**Calculated minimum direct gap, effective hole mass and effective electron mass for crystals of space group C2/m that contain oxygen**

The values in the following table are the minimum direct gap, effective hole mass and effective electron mass of 16 crystals of space group C2/m that contain oxygen. I obtained them from r2SCAN calculations carried out in the unnamed plane-wave code. Mean atomic masses are taken from the formula of each crystal. They are not calculated results.

```
crystal,minimum direct gap (eV),hole mass (mₑ),electron mass (mₑ),mean atomic mass (u)
Zn2Sn5O7,0.7,0.3,0.34,60
Bi4PIO4,0.7,0.7,0.19,106
TlCu7O4,0.8,0.5,0.22,59
NaAu7O4,0.9,0.4,1.43,122
NaCu7O4,1.1,0.8,1.37,44
Sr2Sb2S3O2,1.4,0.6,0.38,61
CdSn2O3,2.0,1.2,0.44,66
Mg2CdHg3O6,2.0,1.6,0.44,72
SiGe2SnO8,2.8,1.4,0.29,35
ZrSiGe2O8,3.0,1.6,0.42,33
LuGaO3,3.5,1.3,0.36,59
MgAs2O6,3.5,2.9,0.45,30
Mg2Nb2O7,4.0,1.5,2.01,31
Sc2Si2O7,5.1,3.1,1.98,23
Al2O3,5.9,4.1,0.39,20
Li2AlGaO4,6.0,1.2,0.49,22
```

A larger minimum direct gap mostly goes with a lower mean atomic mass in this table. Compare Mg2CdHg3O6 and TlCu7O4. Although the minimum direct gap of Mg2CdHg3O6 (2.0 eV) is larger than that of TlCu7O4 (0.8 eV), the mean atomic mass of Mg2CdHg3O6 (72 u) is higher than that of TlCu7O4 (59 u).

Some of these crystals exist only on paper, and calculations like these do not show whether all of them can be made.